**Calculated volume per atom and formation energy of crystals of three elements**

For 10 crystals of three elements, the table shows the volume per atom and formation energy. These were obtained from PBEsol calculations in Quantum ESPRESSO 7.5.

| crystal | volume per atom (Å³) | formation energy (eV/atom) |
|---|---|---|
| Na4HI3 (Pm-3m) | 30.4 | -1.0083 |
| Sc6GaN7 (R-3m) | 10.9 | -1.8198 |
| TaVO4 (Cmmm) | 10.8 | -2.6458 |
| MgGa2O4 (spinel) | 10.4 | -2.2208 |
| AlGa2Sb3 (P3m1) | 28.7 | -0.1199 |
| Nb5VN6 (P-6) | 10.9 | -1.3094 |
| TiNbNi4 (F-43m) | 12.3 | -0.2796 |
| HfTiO (P2/m) | 13.5 | -1.8396 |
| Hf2CoPd (Heusler) | 16.4 | -0.4616 |
| Y2Cd3Pb3 (P-6m2) | 27.3 | -0.0899 |

Of all crystals in the table, Na4HI3 has the largest volume per atom, at 30.4 Å³. The smallest volume per atom belongs to MgGa2O4, at 10.4 Å³. Most crystals with a larger volume per atom also have a higher formation energy. The rule is not strict.

The tendency fails for Na4HI3 and TiNbNi4. Of the two, Na4HI3 has the larger volume per atom, with 30.4 Å³ against 12.3 Å³. But the formation energy of Na4HI3 is lower: -1.0083 eV/atom against -0.2796 eV/atom. The volume per atom averages 11.6 Å³ over the 3 crystals that contain oxygen. Over the rest it averages 19.6 Å³. TaVO4 and Nb5VN6 are close in volume per atom (10.8 Å³, 10.9 Å³). They differ clearly in formation energy (-2.6458 eV/atom, -1.3094 eV/atom).